Overview of mean nearest-neighbour distance, shear modulus and longitudinal speed of sound in crystals that contain germanium

Below are the mean nearest-neighbour distance, shear modulus and longitudinal speed of sound of 9 crystals that contain germanium. Every value was computed with PET-OMat-S using UPET.

```
crystal,mean nearest-neighbour distance (Å),shear modulus (GPa),longitudinal speed of sound (km/s)
GaNi9Ge2 (P-3m1),2.517,84,5.736
Lu2AgGe2 (P4/mbm),2.718,54,3.996
Si2GeC3 (P6_3mc),1.905,166,10.038
MgGePb2N4 (Ama2),2.037,29,4.264
GaIr2Ge (Pmc2_1),2.515,63,4.307
Ni2SiGe (Pmm2),2.359,48,5.426
Ti2V2Si3Ge (Pm),2.476,79,7.052
CrGeTe2 (P-3m1),2.913,24,3.722
MgGeAs2 (Pna2_1),2.502,25,4.592
```

Broadly speaking, crystals whose longitudinal speed of sound is higher mostly have a higher shear modulus too. Comparing MgGeAs2 and Lu2AgGe2 shows an exception. The longitudinal speed of sound is higher for MgGeAs2 (4.592 km/s) than for Lu2AgGe2 (3.996 km/s). The shear modulus, however, is lower for MgGeAs2 (25 GPa) than for Lu2AgGe2 (54 GPa). Ni2SiGe and GaIr2Ge go against the tendency as well. With 5.426 km/s, Ni2SiGe has the higher longitudinal speed of sound (the figure for GaIr2Ge is 4.307 km/s), but at 48 GPa its shear modulus is lower than that of GaIr2Ge, 63 GPa.